**A table of density of states near the Fermi level and Fermi velocity for crystals of two elements**

We calculated the density of states near the Fermi level and Fermi velocity of 10 crystals of two elements with rSCAN. The calculations used Quantum ESPRESSO. The table gives the results. We used structures relaxed with PBEsol. The mean atomic mass is not a calculated result. It follows from the formula.

| crystal | structure | DOS within 0.2 eV of the Fermi level (states/eV per atom) | mean Fermi velocity (×10⁵ m/s) | mean atomic mass (u) |
|---|---|---|---|---|
| HfN | rock salt | 0.298 | 11.198 | 96.25 |
| ZrN | rock salt | 0.313 | 10.748 | 52.62 |
| Al3Cu | P-3m1 | 0.319 | 10.548 | 36.12 |
| LaS | rock salt | 0.464 | 8.628 | 85.48 |
| NiSi2 | fluorite | 0.271 | 7.239 | 38.29 |
| VSi | Cmmm | 0.633 | 4.960 | 39.51 |
| ZrSi | Cmmm | 0.413 | 4.941 | 59.65 |
| WSi2 | fluorite | 0.761 | 4.892 | 80.00 |
| LaZn | CsCl type | 0.922 | 4.494 | 102.14 |
| BaO2 | fluorite | 2.939 | 1.190 | 56.44 |

For density of states near the Fermi level, BaO2 stands at the top with 2.939 states/eV per atom. NiSi2 stands at the bottom with 0.271 states/eV per atom. A trend links the two properties. When the Fermi velocity is higher, the density of states near the Fermi level is usually lower. An exception is ZrN. Its Fermi velocity of 10.748 ×10⁵ m/s is higher than the 7.239 ×10⁵ m/s of NiSi2. Its density of states near the Fermi level of 0.313 states/eV per atom is higher than the 0.271 states/eV per atom of NiSi2.